This table summarizes minimum direct gaps of 11 crystals that contain nitrogen, as computed at the HSE06@PBE level with GPAW. Geometry relaxation had been carried out with PBEsol before these calculations. Unlike the other columns, the mean atomic mass comes from the formula alone.

```
crystal     structure  minimum direct gap (eV)  mean atomic mass (u)
AlGa2N3            R3                     3.93                  34.7
Al2GaInN4       P-42m                     3.10                  36.8
ZrSiGe4N8         R3m                     3.05                  37.3
GaInBN3            Cm                     2.42                  39.6
Sr2BN2Cl         R-3m                     4.09                  41.6
Y3Al3In2N8         Cm                     2.51                  43.1
YGaInN3          Imm2                     1.76                  52.6
GaInN2         Pmc2_1                     1.58                  53.1
YInN2            P3m1                     1.65                  57.9
SrHfN2           R-3m                     1.94                  73.5
TaGaPb2N4        P4mm                     1.27                  90.1
```

- In general, minimum direct gap falls as mean atomic mass rises in this set.
- Compared with Al2GaInN4, Sr2BN2Cl has a higher mean atomic mass (41.6 u versus 36.8 u) and yet a larger minimum direct gap (4.09 eV versus 3.10 eV).
- Likewise, SrHfN2 shows a higher mean atomic mass than GaInN2 (73.5 u versus 53.1 u), while its minimum direct gap (1.94 eV) is larger than that of GaInN2 (1.58 eV).
- The largest minimum direct gap in the table belongs to Sr2BN2Cl (4.09 eV), the smallest to TaGaPb2N4 (1.27 eV).